### Crystals of space group Fm-3m: band gap and mean nearest-neighbour distance

Using VASP 6.6.1 and the r2SCAN method, we computed the band gap and mean nearest-neighbour distance for 9 crystals of space group Fm-3m, and the table gathers them in one place. The mean atomic mass in the table is not a result of the calculations. It follows directly from the chemical formula.

| crystal | mean atomic mass (u) | band gap (eV) | mean nearest-neighbour distance (Å) |
|---|---|---|---|
| Ba2NbSnO6 | 58 | 0.000 | 2.214 |
| BaSrGe6 | 83 | 0.000 | 3.214 |
| TaCo6W | 90 | 0.000 | 2.531 |
| LaMgNi2S6 | 47 | 0.000 | 2.441 |
| Mg2ZrPbO6 | 44 | 1.360 | 2.216 |
| Cs2AgSbCl6 | 71 | 1.615 | 2.881 |
| Cs2SeBr6 | 92 | 2.095 | 2.873 |
| Cs2PbF6 | 65 | 4.506 | 2.345 |
| Cs2NaYF6 | 49 | 8.102 | 2.395 |

No crystal here exceeds BaSrGe6 in mean nearest-neighbour distance, which reaches 3.214 Å, and none falls below Ba2NbSnO6, at 2.214 Å. As a rule of thumb, the mean nearest-neighbour distance follows the mean atomic mass here. A crystal whose mean atomic mass is higher mostly has a mean nearest-neighbour distance that is larger. The tendency does not hold everywhere. Compared with LaMgNi2S6, Ba2NbSnO6 has a higher mean atomic mass (58 u against 47 u) but a smaller mean nearest-neighbour distance (2.214 Å against 2.441 Å). Likewise, when TaCo6W is compared with Cs2AgSbCl6, the mean atomic mass is higher for TaCo6W (90 u, against 71 u for Cs2AgSbCl6), but the mean nearest-neighbour distance of TaCo6W is smaller than that of Cs2AgSbCl6, with 2.531 Å against 2.881 Å. One limitation applies throughout: calculations like these do not establish that each crystal can be made, and some are purely hypothetical.